A comparison of maximum gap near the Fermi level, maximum shift of a host atom and defect formation energy across hydrogen interstitials

For this report I calculated the maximum gap near the Fermi level, maximum shift of a host atom and defect formation energy of 9 hydrogen interstitials, using r2SCAN in the unnamed code, and the results are gathered in the table below.

| crystal | crystal structure | defect | max. gap near the Fermi level (eV) | max. shift of a host atom (Å) | defect formation energy (eV) |
|---|---|---|---|---|---|
| CrCuS2 | R3m | H interstitial, cell of 29 atoms | 0.2 | 0.41 | 1.01 |
| ZnO | R3m | H interstitial, cell of 33 atoms | 1.1 | 0.61 | 1.54 |
| ScGaN2 | P-4m2 | H interstitial, cell of 33 atoms | 2.3 | 0.21 | 1.65 |
| SiGe3Sn2N8 | R3m | H interstitial, cell of 29 atoms | 1.9 | 0.37 | 1.70 |
| Si4SnC5 | P3m1 | H interstitial, cell of 41 atoms | 1.1 | 0.26 | 2.23 |
| WO3 | Cmcm | H interstitial, cell of 33 atoms | 1.5 | 0.01 | 2.35 |
| Si2N2O | Cmc2_1 | H interstitial, cell of 41 atoms | 3.7 | 0.07 | 2.44 |
| Si2GeSnO8 | Imm2 | H interstitial, cell of 37 atoms | 3.2 | 0.29 | 2.56 |
| GaN | zinc blende | H interstitial, cell of 33 atoms | 2.1 | 0.18 | 3.18 |

The defect formation energy ranges from 1.01 eV for the H interstitial in CrCuS2 up to 3.18 eV for the H interstitial in GaN. There is a general tendency for the defect formation energy to be higher where the maximum gap near the Fermi level is larger. The H interstitial in ScGaN2 goes against this. Its maximum gap near the Fermi level is larger than that of the H interstitial in WO3 (2.3 eV against 1.5 eV), yet its defect formation energy is lower (1.65 eV against 2.35 eV).

The defects are neutral, and their energies are given for atoms exchanged with the pure elements.